Listed below are the density of states near the Fermi level, degree of spin polarisation near the Fermi level, maximum atomic spin moment and formation energy of 18 crystals that contain antimony, each computed at the PBEsol level with Quantum ESPRESSO.

\begin{tabular}{lrrrrr}
\hline
crystal & structure & DOS within 0.2 eV of the Fermi level (states/eV per atom) & degree of spin polarisation (\%) & max. spin moment of an atom (μB) & formation energy (eV/atom) \\
\hline
CrPtSb2 & P-3m1 & 0.598 & 4.2 & 3.04 & -0.14 \\
CrPdSb2 & P-3m1 & 0.657 & 8.2 & 2.89 & -0.12 \\
CrNiSb & P-62m & 0.447 & 8.8 & 3.04 & 0.08 \\
MnPtSb & P4\_2/mmc & 0.460 & 11.3 & 3.98 & -0.13 \\
Mn2CdNiSb2 & R3m & 0.531 & 13.7 & 3.78 & 0.19 \\
Mn2NiAgSb2 & R3m & 0.307 & 17.9 & 3.87 & 0.08 \\
Mn2CdCuSb2 & R3m & 0.500 & 22.1 & 3.80 & 0.32 \\
VGaSb & P3\_112 & 0.662 & 24.2 & 0.37 & -0.08 \\
Mn3Cu3Sb2As & P3m1 & 0.494 & 24.5 & 3.80 & 0.16 \\
HfCrSb2 & P-3m1 & 0.625 & 27.6 & 2.72 & -0.20 \\
La2CoCuSb4 & P-4m2 & 0.675 & 34.7 & 0.91 & -0.67 \\
Mn2CdPdSb2 & R3m & 0.501 & 37.2 & 4.01 & 0.16 \\
BaMn2Sb2 & I4/mmm & 0.861 & 40.0 & 3.38 & -0.28 \\
Co3Cu3Sb2 & P-4m2 & 0.910 & 48.8 & 1.18 & 0.15 \\
MnAlSbS & R3m & 0.195 & 67.3 & 4.12 & -0.23 \\
Ti2MnCoSb2 & R3m & 0.857 & 73.6 & 1.73 & -0.41 \\
Mn2CoCuSb2 & P-4m2 & 0.280 & 92.8 & 3.50 & 0.01 \\
MnFeSb2O6 & R3 & 0.343 & 100.0 & 3.39 & -1.35 \\
\hline
\end{tabular}

The largest maximum atomic spin moment in the set belonged to MnAlSbS, at 4.12 μB, while VGaSb had the smallest maximum atomic spin moment, at 0.37 μB. Crystals with a higher density of states near the Fermi level generally had a smaller maximum atomic spin moment, although the trend was not strict. For Mn2CdPdSb2 and Mn2CoCuSb2, the relation was reversed: Mn2CdPdSb2 had the higher density of states near the Fermi level (0.501 states/eV per atom, compared with 0.280 states/eV per atom), yet its maximum atomic spin moment (4.01 μB) was larger than that of Mn2CoCuSb2 (3.50 μB). Mn2CdNiSb2 and CrNiSb also ran counter to the tendency, in that Mn2CdNiSb2 had a higher density of states near the Fermi level than CrNiSb (0.531 states/eV per atom and 0.447 states/eV per atom, respectively) but a maximum atomic spin moment that was larger (3.78 μB compared with 3.04 μB). Although the density of states near the Fermi level of BaMn2Sb2 (0.861 states/eV per atom) was close to that of Ti2MnCoSb2 (0.857 states/eV per atom), the maximum atomic spin moment differed markedly, at 3.38 μB against 1.73 μB. The 11 crystals that contain manganese had a mean maximum atomic spin moment of 3.58 μB, compared with 2.02 μB for the remainder.